The table covers 9 crystals of four elements. Its columns give the minimum direct gaps, as calculated with PBE in CP2K. The calculations used structures relaxed beforehand with PBEsol. The column for mean atomic mass is taken from the formula of each crystal. It is not a calculated result.

```
crystal,structure,mean atomic mass (u),minimum direct gap (eV)
SrHf2PbO6,I-42m,74.8,3.5
Mg4HfGeO8,P3m1,34.0,3.5
LaMgScO4,I4mm,38.9,2.9
ZrAl2PbO6,P4/mmm,44.8,2.7
Al2Ga4AsP5,Pmm2,46.9,1.6
LiMg14SbO16,P4/mmm,22.7,1.5
Al2In3As2P3,Cm,64.1,0.9
YScAlN3,P2/c,33.8,0.4
GaIn3As2P2,Cm,78.2,0.2
```

The mean minimum direct gap is 2.8 eV for the 5 crystals that contain oxygen. It is 0.8 eV for the rest. In this table, the minimum direct gap and the mean atomic mass show no clear relation.